The table below lists the mean nearest-neighbour distances of 16 crystals of four elements, which we calculate with PBE in VASP 6.6.1. The formula gives the mean atomic mass, so no calculation enters it.

```
crystal	mean atomic mass (u)	mean nearest-neighbour distance (Å)
Ba2MoPbO6 (P4/mmm)	67	2.23
CaEuMn4P4 (P2/m)	54	2.40
Y3Sc2Al2N7 (R3m)	36	2.27
HfFePdSi2 (I-4m2)	79	2.44
Ti2PdPtSi2 (Pmn2_1)	76	2.49
LuAl6GaO12 (R3)	30	1.90
Sr2LiReO6 (Fm-3m)	46	2.10
K2BiSbO6 (P4/mmm)	50	2.22
Ba2VAlO6 (P4/mmm)	45	2.10
AlGa2InP4 (P222_1)	51	2.41
LuAuSeS (R3m)	121	2.60
Al4SbAsP2 (R3m)	46	2.44
ZrNbRu2Si2 (Pm)	74	2.55
GaBiSb2Se6 (P1)	100	2.54
Ta2WCN2 (P3m1)	98	2.21
Al2Ga2BiAs3 (Pm)	78	2.52
```

Crystals with a larger mean nearest-neighbour distance mostly have a higher mean atomic mass as well. The tendency does not hold for Al4SbAsP2 and Ta2WCN2. With 2.44 Å against 2.21 Å, Al4SbAsP2 has the larger mean nearest-neighbour distance, yet its mean atomic mass (46 u) is lower than that of Ta2WCN2 (98 u). For mean nearest-neighbour distance, the values run between 1.90 Å for LuAl6GaO12 and 2.60 Å for LuAuSeS.